**Table of elastic constant C12 and Young's modulus: crystals that contain bismuth**

This table holds the elastic constant C12 and Young's modulus of 7 crystals that contain bismuth, calculated with r2SCAN+D3(BJ) in VASP 6.6.1.

| crystal | C12 (GPa) | Young's modulus (GPa) |
|---|---|---|
| BiSb7 (R3m) | 25.61 | 62.65 |
| Bi2O3 (Fd-3m) | 29.50 | 55.78 |
| BiSbS3 (R3m) | 29.93 | 55.35 |
| BiSbSe3 (R3m) | 25.38 | 53.93 |
| BiSbTe3 (R3m) | 18.61 | 49.01 |
| GeBiTe3 (P-31m) | 19.57 | 31.90 |
| SiBiTe3 (P-31m) | 20.80 | 31.54 |

I get the highest elastic constant C12 for BiSbS3, at 29.93 GPa, and the lowest elastic constant C12 for BiSbTe3, at 18.61 GPa. Sorting by Young's modulus roughly sorts by elastic constant C12 too, since higher Young's moduli tend to come with higher elastic constants C12. One pair that does not fit is BiSb7 (Young's modulus 62.65 GPa, elastic constant C12 25.61 GPa) and BiSbS3 (Young's modulus 55.35 GPa, elastic constant C12 29.93 GPa). The Young's modulus of BiSb7 is higher, and still its elastic constant C12 is lower. I split the table: the 3 crystals that contain tellurium average 19.66 GPa in elastic constant C12, the remaining ones 27.61 GPa. Replacing one element by the next in its group gives BiSbS3 29.93 GPa, BiSbSe3 25.38 GPa, BiSbTe3 18.61 GPa, so the elastic constant C12 falls at each step.